Results for minimum direct gaps of crystals that contain niobium

The minimum direct gaps of 7 crystals that contain niobium have been calculated with r2SCAN, using VASP 6.6.1. The results are collected in the following table. The structures used here had been relaxed beforehand with PBEsol. Unlike the other columns, the mean atomic mass follows directly from the formula.

```
crystal	structure	mean atomic mass (u)	minimum direct gap (eV)
NbAlPb2O6	P4/mmm	63	1.159
NbN	I4_1md	53	0.802
Sr2NbSbO6	Amm2	49	3.019
LiNbS2	P6_3/mmc	41	1.783
Nb2O5	Pmmn	38	3.266
Nb2O5	C2/m	38	3.255
LiNbO3	R3c	30	3.911
```

The smallest minimum direct gap was calculated for NbN and the largest for LiNbO3, with values of 0.802 eV and 3.911 eV respectively. Crystals with a larger minimum direct gap tend to have a lower mean atomic mass. One exception is given by NbAlPb2O6, whose minimum direct gap (1.159 eV) is larger than that of NbN (0.802 eV) while its mean atomic mass (63 u) is higher than that of NbN (53 u).